Here we collect 10 antimony-doped crystals that contain germanium and list their distance to the site's neighbours, substitution energy and change in volume per atom. All values were calculated with SevenNet-l3i5, using SevenNet.

```
crystal    crystal structure                                                             defect  mean distance to neighbours (Å)  substitution energy (eV)  change in volume (%)
GeO2                P4_2/mnm  Sb-doped, −2% biaxial strain in the (001) plane, cell of 24 atoms                            2.000                      1.87                 3.175
Si3Ge3N8                P31c                                         Sb-doped, cell of 28 atoms                            2.017                      2.60                 2.643
SiGeSn2O8               Cmmm                                         Sb-doped, cell of 48 atoms                            2.025                      1.01                 2.258
SiGe                    P3m1                                         Sb-doped, cell of 24 atoms                            2.576                      0.72                 1.704
Si3Ge7                   R3m                                         Sb-doped, cell of 30 atoms                            2.656                      0.57                 1.581
Si3Ge                   P3m1                                         Sb-doped, cell of 36 atoms                            2.619                      0.73                 1.561
SiGe2Sn                I-42d                                         Sb-doped, cell of 32 atoms                            2.723                      0.42                 1.523
Si7Ge3                  Imm2                                         Sb-doped, cell of 30 atoms                            2.586                      0.86                 1.393
Si11Ge5                   Pm                                         Sb-doped, cell of 32 atoms                            2.606                      0.81                 1.161
Si2GeSn                 P3m1                                         Sb-doped, cell of 36 atoms                            2.623                      0.19                 0.048
```

The substitution energy runs from 0.19 eV for Sb-doped Si2GeSn up to 2.60 eV for Sb-doped Si3Ge3N8. In most cases, going to a crystal with a higher substitution energy brings a smaller distance to the site's neighbours. The tendency does not hold everywhere. Take Sb-doped Si11Ge5 and Sb-doped SiGe: Sb-doped Si11Ge5 has the higher substitution energy, 0.81 eV against 0.72 eV, but its distance to the site's neighbours of 2.606 Å is larger than the 2.576 Å of Sb-doped SiGe. If we split the table, the 3 crystals that contain tin average 0.54 eV in substitution energy, and the rest average 1.17 eV. We consider only neutral defects, with energies given for exchange of atoms with the pure elements.